The table lists 8 crystals that contain nickel together with their degree of spin polarisation near the Fermi level, net spin moment per atom, volume per atom and Fermi velocity. All values were calculated with WC in SIESTA.

```
crystal,structure,degree of spin polarisation (%),net moment per atom (μB),volume per atom (Å³),mean Fermi velocity (×10⁵ m/s)
FeNi,R-3m,57.6,1.60,10.83,3.618
FeNi,P4/mmm,42.3,1.63,10.83,4.720
FeNi,WC type,53.1,1.60,10.84,3.430
Fe2Ni,CdI2 type,58.0,1.91,11.07,3.149
NiAgO2,R-3m,65.3,0.21,11.20,2.440
Ni3Pt,Pmmm,72.2,0.58,11.76,2.335
FeCoNiPt,Pmmm,47.7,1.41,12.01,3.657
Ni3Au,Cu3Au type,78.2,0.41,12.12,2.164
```

Sorting the rows by net spin moment per atom reveals a pattern. Crystals whose net spin moment per atom is larger tend to have a volume per atom that is smaller, though not in every case. Fe2Ni and FeNi (R-3m) go against this tendency. Fe2Ni has the larger net spin moment per atom of the two (1.91 μB and 1.60 μB), but its volume per atom of 11.07 Å³ is larger than that of FeNi (R-3m), which is 10.83 Å³.